For 11 crystals of space group R3m that contain nitrogen, the formation energy and minimum direct gap were calculated in VASP at the PBEsol level and are listed below. The mean atomic mass is not a calculated result. It follows directly from the formula.

```
crystal     mean atomic mass (u)  formation energy (eV/atom)  minimum direct gap (eV)
KCNO                          20                     -1.0168                      4.7
Al3B2N5                       17                     -1.1174                      3.8
Al4GaN5                       25                     -1.3194                      3.1
CuCSN                         30                      0.1442                      2.4
Y2Al2In3N7                    48                     -0.7205                      1.6
SrPbNF                        82                     -1.5084                      1.5
NaAsIN                        60                     -0.0336                      1.1
AlB3P2N2                      19                     -0.5843                      0.9
AlInB2N4                      27                     -0.4864                      0.8
GaSb4N5                       63                      0.4130                      0.5
InSbAsN                       81                      0.3034                      0.2
```

At the top of the formation energy range sits GaSb4N5 with 0.4130 eV/atom. At the bottom is SrPbNF with -1.5084 eV/atom. As a general tendency, a larger minimum direct gap goes with a lower formation energy in this table. One exception: KCNO has the larger minimum direct gap (4.7 eV against 1.5 eV for SrPbNF), yet its formation energy (-1.0168 eV/atom) is higher than that of SrPbNF (-1.5084 eV/atom). Likewise, CuCSN shows a larger minimum direct gap than AlB3P2N2 (2.4 eV vs. 0.9 eV), while its formation energy is higher (0.1442 eV/atom vs. -0.5843 eV/atom).